Calculated values of the minimum optical phonon frequency and density for 18 crystals of space group Cm are summarized below. The calculations used PET-OMAD-S as implemented in UPET.

```
crystal         min. optical phonon at Γ (cm⁻¹)  density (g/cm³)
K4Sb3Br3                                  -30.7             3.54
ScBN2                                    -387.1             3.09
Al7Sb4As3                                  53.1             4.07
Si3Ge3Pb2                                  32.6             5.86
MgZn3Hg2S6                                 20.7             5.21
Sb2As2Te5Se                                32.1             6.52
Al3Ga2As2P3                                71.7             3.61
Si8GeSn3                                   48.3             3.86
Sc4InBN6                                 -386.3             4.81
TiW2Si3Ge3                                116.9             9.26
InGe2Sb3Te4Se4                            -78.3             6.15
GaB5As3N3                                 145.7             5.14
YGa2InN4                                 -243.3             7.06
Al2Ga3InN6                                 94.7             5.47
InB5P6                                     79.5             3.67
VW3CN3                                    112.5            12.48
Bi2Sb2P3Cl3                               -25.9             5.08
AlInB4Sb6                                  39.7             5.78
```

The density ranges from 3.09 g/cm³ for ScBN2 to 12.48 g/cm³ for VW3CN3. Within this table, the density and the minimum optical phonon frequency show no clear relation.

The table reports imaginary phonon frequencies as negative values. Any such value implies that the structure is unstable in its present form.